Using SevenNet 0.13.0 and the SevenNet-l3i5 method, we computed the lattice parameter a, maximum zone-centre phonon frequency without LO shift and minimum optical phonon frequency for 8 crystals of space group I4/mmm that contain phosphorus, and the table gathers them in one place.

| crystal | a (Å) | max. phonon at Γ, no LO shift (cm⁻¹) | min. optical phonon at Γ (cm⁻¹) |
|---|---|---|---|
| Sr2Ti2P2OF2 | 4.054 | 431.5 | -146.44 |
| LaMg2PO2 | 4.089 | 389.9 | -131.89 |
| Mg2ScPO2 | 3.887 | 452.7 | -109.22 |
| YMg2PO2 | 3.970 | 420.9 | -92.95 |
| Mg2InPO2 | 3.923 | 524.3 | -92.89 |
| YAu2P2 | 3.978 | 341.0 | -56.60 |
| YAg2P2 | 3.995 | 335.3 | -44.25 |
| Ba2Sr2P2O | 4.895 | 324.8 | 31.52 |

No crystal here exceeds Ba2Sr2P2O in lattice parameter a, which reaches 4.895 Å, and none falls below Mg2ScPO2, at 3.887 Å. On the whole, the lattice parameter a and the maximum zone-centre phonon frequency without LO shift move in opposite directions: where the lattice parameter a is larger, the maximum zone-centre phonon frequency without LO shift is usually lower. The tendency does not hold everywhere. Compared with YAu2P2, Sr2Ti2P2OF2 has a larger lattice parameter a (4.054 Å against 3.978 Å) but a higher maximum zone-centre phonon frequency without LO shift (431.5 cm⁻¹ against 341.0 cm⁻¹). YMg2PO2 and YAg2P2 are a near match in lattice parameter a (3.970 Å and 3.995 Å) but not in maximum zone-centre phonon frequency without LO shift, which is 420.9 cm⁻¹ for YMg2PO2 and 335.3 cm⁻¹ for YAg2P2. If any phonon frequency in the table is negative, the structure has an imaginary mode. That is enough to say that the crystal is not stable in this form. These results say nothing about whether each crystal can be made in practice, and some of the crystals exist only as calculated structures.